Data set: sheets that contain oxygen and their electron affinity, minimum direct gap and energy above the bulk

We consider 7 sheets that contain oxygen. For each of them, electron affinity, minimum direct gap and energy above the bulk were calculated with PBE+D3, using CP2K.

<table>
<tr><th>crystal</th><th>electron affinity (eV)</th><th>minimum direct gap (eV)</th><th>energy above the bulk (J/m²)</th></tr>
<tr><td>ZnSn2O3</td><td>3.009</td><td>1.29</td><td>0.17</td></tr>
<tr><td>AlClO</td><td>2.125</td><td>6.06</td><td>0.24</td></tr>
<tr><td>PbO</td><td>2.361</td><td>2.51</td><td>0.35</td></tr>
<tr><td>Ge2CO2</td><td>6.049</td><td>1.55</td><td>0.39</td></tr>
<tr><td>SnO</td><td>3.371</td><td>2.25</td><td>0.44</td></tr>
<tr><td>Bi2S2O</td><td>4.478</td><td>0.74</td><td>0.68</td></tr>
<tr><td>AlHO2</td><td>0.947</td><td>4.86</td><td>1.17</td></tr>
</table>

The electron affinity and the minimum direct gap are roughly opposed here. A larger electron affinity generally comes with a smaller minimum direct gap. AlClO and AlHO2 run against this tendency. Although AlClO has the larger electron affinity (2.125 eV, compared with 0.947 eV for AlHO2), its minimum direct gap of 6.06 eV is larger than the 4.86 eV of AlHO2. The minimum direct gap ranges from 0.74 eV for Bi2S2O to 6.06 eV for AlClO. So AlClO has the largest value, and Bi2S2O has the smallest.